# Gap between filled and empty levels and maximum atomic spin moment for point defects in crystals that contain sulfur

This table holds 8 point defects in crystals that contain sulfur. Its columns give the gap between filled and empty levels and maximum atomic spin moment. All values came from PBEsol calculations in VASP 6.6.1.

```
crystal      crystal structure                      defect  gap between filled and empty levels (eV)  max. spin moment of an atom (μB)
BaLaAlS4                P2_1/m  Gd-doped, cell of 28 atoms                                     1.299                             6.776
MnZnS2                    P3m1  Ag-doped, cell of 36 atoms                                     0.000                             4.229
SnS2                     Fd-3m  Mo-doped, cell of 48 atoms                                     0.174                             1.266
TiNiBi2S6                   R3  Ge-doped, cell of 40 atoms                                     0.000                             1.049
Mg2ZnCdS2O2                 Pm                       25% N                                     0.000                             0.396
In2S3                       Cc                    12.5% Mg                                     0.414                             0.330
In2SeS2                 I4_1md   P-doped, cell of 40 atoms                                     0.341                             0.261
GaCo3SnS2                 R-3m  Pb-doped, cell of 28 atoms                                     0.000                             0.100
```

In these crystals, the maximum atomic spin moment did not follow the gap between filled and empty levels in any clear way.